Longitudinal speed of sound and elastic constant C33 of crystals that contain tellurium

Listed below are longitudinal speed of sound and elastic constant C33 of 10 crystals that contain tellurium. All values were calculated with PBEsol using the unnamed plane-wave code.

| crystal | longitudinal speed of sound (km/s) | C33 (GPa) |
|---|---|---|
| TeSO6 (R-3) | 7.633 | 357 |
| Ni3Sn2Te2 (R-3m) | 3.867 | 116 |
| Zn2Cd3Te3S2 (R3m) | 3.622 | 91 |
| MgZnHgTe3 (P3m1) | 3.248 | 70 |
| La2SbTe3 (P4/nmm) | 3.827 | 96 |
| CdTe (wurtzite) | 3.191 | 70 |
| Mg2Zn3TeSe4 (R3m) | 4.104 | 99 |
| Cu4GeTe5 (R-3m) | 3.943 | 109 |
| ThTeO (P4/nmm) | 4.317 | 116 |
| AgInTe2 (P-4m2) | 3.234 | 56 |

Crystals with a higher elastic constant C33 mostly have a higher longitudinal speed of sound as well. The tendency fails for Ni3Sn2Te2 and Mg2Zn3TeSe4: elastic constant C33 116 GPa against 99 GPa, longitudinal speed of sound 3.867 km/s against 4.104 km/s. The crystal with the higher elastic constant C33, Ni3Sn2Te2, has the lower longitudinal speed of sound.